**Table: density of states near the Fermi level and Fermi velocity for crystals of space group P4/mmm**

We calculate density of states near the Fermi level and Fermi velocity for 10 crystals of space group P4/mmm with r2SCAN+rVV10, using VASP, and list them below. A prior relaxation with r2SCAN supplies the structures used here. Unlike the other values, the mean atomic mass follows directly from the formula.

| crystal | DOS within 0.2 eV of the Fermi level (states/eV per atom) | mean atomic mass (u) | mean Fermi velocity (×10⁵ m/s) |
|---|---|---|---|
| TaNbCN | 0.39 | 74.97 | 8.543 |
| HfTaB2 | 0.30 | 95.27 | 8.303 |
| ZrTaC2 | 0.27 | 74.05 | 8.010 |
| HfTiN2 | 0.40 | 63.59 | 7.636 |
| Al2CuRh | 0.28 | 55.10 | 7.380 |
| HfTiCN | 0.28 | 63.09 | 7.120 |
| ZrTaSi2 | 0.48 | 82.09 | 5.008 |
| ZrTaGe2 | 0.50 | 104.36 | 4.902 |
| Al2NiRh | 0.40 | 53.89 | 4.715 |
| PdPt | 1.80 | 150.75 | 3.347 |

- The highest Fermi velocity belongs to TaNbCN (8.543 ×10⁵ m/s), the lowest to PdPt (3.347 ×10⁵ m/s).
- A higher Fermi velocity mostly comes with a lower density of states near the Fermi level.
- Not every pair follows the rule. The Fermi velocity of TaNbCN is higher than that of Al2CuRh, 8.543 ×10⁵ m/s against 7.380 ×10⁵ m/s, yet its density of states near the Fermi level, 0.39 states/eV per atom, is higher than that of Al2CuRh, 0.28 states/eV per atom.
- The mean Fermi velocity is 7.891 ×10⁵ m/s for the 3 crystals that contain carbon and 5.899 ×10⁵ m/s for all others.
- Going down the group, each step reduces the Fermi velocity: ZrTaC2 8.010 ×10⁵ m/s, ZrTaSi2 5.008 ×10⁵ m/s, ZrTaGe2 4.902 ×10⁵ m/s.